**Calculated minimum optical phonon frequency, maximum zone-centre phonon frequency without LO shift and shear modulus of crystals of three elements**

Using MACE with MACE-MPA-0, the minimum optical phonon frequency, maximum zone-centre phonon frequency without LO shift and shear modulus were computed for 15 crystals of three elements. The table below summarises the results.

| crystal | structure | min. optical phonon at Γ (cm⁻¹) | max. phonon at Γ, no LO shift (cm⁻¹) | shear modulus (GPa) |
|---|---|---|---|---|
| CuAuSn2 | Pnnm | 25 | 189 | 20.12 |
| Fe2Co2Ni | R3m | 68 | 243 | 47.61 |
| In5As4P | Cm | 51 | 298 | 22.26 |
| Zn2HgS3 | P6_3mc | 24 | 311 | 23.05 |
| CoPt2Si6 | Immm | 64 | 343 | 29.72 |
| PdPtSi2 | Cc | 45 | 350 | 64.10 |
| Ni3IrSi8 | Cmmm | 56 | 355 | 42.04 |
| MoSiGe | Cm | 155 | 363 | 149.82 |
| MoSiGe | Cmmm | 157 | 371 | 151.87 |
| ZrTi3Si4 | Pm | 129 | 390 | 87.17 |
| ZrPb2O6 | P-3m1 | 76 | 473 | 46.88 |
| Mg4CuO5 | I4/m | 185 | 475 | 80.06 |
| Si5Sn2C | Cm | 63 | 538 | 20.16 |
| YAuO2 | R-3m | 88 | 619 | 33.92 |
| Hf3Si3N8 | P-6 | -151 | 788 | 18.59 |

Crystals with a higher shear modulus tended to have a higher minimum optical phonon frequency as well. Compared with CoPt2Si6, PdPtSi2 had a higher shear modulus, 64.10 GPa against 29.72 GPa, and yet a lower minimum optical phonon frequency, 45 cm⁻¹ against 64 cm⁻¹, contrary to the tendency. Imaginary phonon frequencies were written as negative values in the table. A structure with one or more of them was taken as not stable in this form.